**Crystals of space group R-3m: degree of spin polarisation near the Fermi level, maximum atomic spin moment and formation energy**

The following table holds 6 crystals of space group R-3m. For each of them the degree of spin polarisation near the Fermi level, maximum atomic spin moment and formation energy were calculated with WC, and the program used was SIESTA.

| crystal | degree of spin polarisation (%) | max. spin moment of an atom (μB) | formation energy (eV/atom) |
|---|---|---|---|
| MnFeCo3Pd3 | 59 | 3.52 | 0.0497 |
| MnFeCo3Pt3 | 44 | 3.21 | −0.0822 |
| MnFeCo3Ni3 | 18 | 2.82 | −0.0207 |
| Fe3Ni2 | 70 | 2.73 | 0.0408 |
| AlCo | 34 | 0.67 | −0.2379 |
| NiAgO2 | 65 | 0.65 | −0.6699 |

The formation energy is highest for MnFeCo3Pd3, at 0.0497 eV/atom, and lowest for NiAgO2, at −0.6699 eV/atom. On the whole, the formation energy is higher where the maximum atomic spin moment is larger, although this is a tendency and not a strict rule. One exception: MnFeCo3Pt3 has a larger maximum atomic spin moment than Fe3Ni2 (3.21 μB against 2.73 μB), while its formation energy is lower (−0.0822 eV/atom against 0.0408 eV/atom). Consider the series MnFeCo3Ni3 −0.0207 eV/atom, MnFeCo3Pd3 0.0497 eV/atom, MnFeCo3Pt3 −0.0822 eV/atom. One element moves down its group, yet the formation energy does not change in a single direction.